**Formation energy and band gap of crystals of space group Pm that contain nitrogen**

Calculations with PBE, run in VASP, provide the formation energy and band gap of the 8 crystals of space group Pm that contain nitrogen in the table below. The mean atomic mass in the table follows from the formula rather than from the calculations.

| crystal | formation energy (eV/atom) | mean atomic mass (u) | band gap (eV) |
|---|---|---|---|
| Y3Sc4AlN8 | -1.65 | 36.6 | 0.276 |
| Si2Ge3PbN8 | -0.10 | 42.4 | 1.178 |
| Al4Ga4AsN7 | -0.65 | 35.0 | 0.000 |
| ZnSnN2 | 0.13 | 53.0 | 0.000 |
| Y3Sc4GaN8 | -1.54 | 39.3 | 0.377 |
| NbV2CN2 | -0.75 | 39.1 | 0.000 |
| ZrHf3Ti2N6 | -1.73 | 67.2 | 0.000 |
| Y3Sc4InN8 | -1.52 | 42.1 | 0.501 |

In this table, the mean atomic mass and the band gap show no clear relation. The series Y3Sc4AlN8 0.276 eV, Y3Sc4GaN8 0.377 eV, Y3Sc4InN8 0.501 eV replaces one element by heavier members of its group, and the band gap rises at every step. Some of these crystals exist only on paper, and calculations like these cannot show whether all of them can be made.